### Magnesium-doped crystals that contain arsenic: distance to the site's neighbours, maximum gap near the Fermi level and change in volume per atom

The table below lists the distance to the site's neighbours, maximum gap near the Fermi level and change in volume per atom of 6 magnesium-doped crystals that contain arsenic, all calculated with PBE in VASP 6.6.1.

```
crystal    crystal structure                      defect  mean distance to neighbours (Å)  max. gap near the Fermi level (eV)  change in volume (%)
GaInAsP                  R3m  Mg-doped, cell of 28 atoms                           2.5401                                0.23                 -0.54
Al4Sb2AsP              P-42m  Mg-doped, cell of 32 atoms                           2.6768                                0.42                  0.61
Al2SbAs                  R3m  Mg-doped, cell of 28 atoms                           2.6837                                0.63                  0.56
Al3InAs4               P-43m  Mg-doped, cell of 32 atoms                           2.6026                                1.08                  0.98
Al7As5P2                 R3m  Mg-doped, cell of 42 atoms                           2.5573                                1.34                  0.82
AlAs             zinc blende  Mg-doped, cell of 32 atoms                           2.5869                                1.49                  0.95
```

Where the maximum gap near the Fermi level is larger, the change in volume per atom is mostly larger too. Not every pair fits. With a maximum gap near the Fermi level of 0.63 eV, Mg-doped Al2SbAs is ahead of Mg-doped Al4Sb2AsP at 0.42 eV, but its change in volume per atom of 0.56 % is smaller than the 0.61 % of Mg-doped Al4Sb2AsP.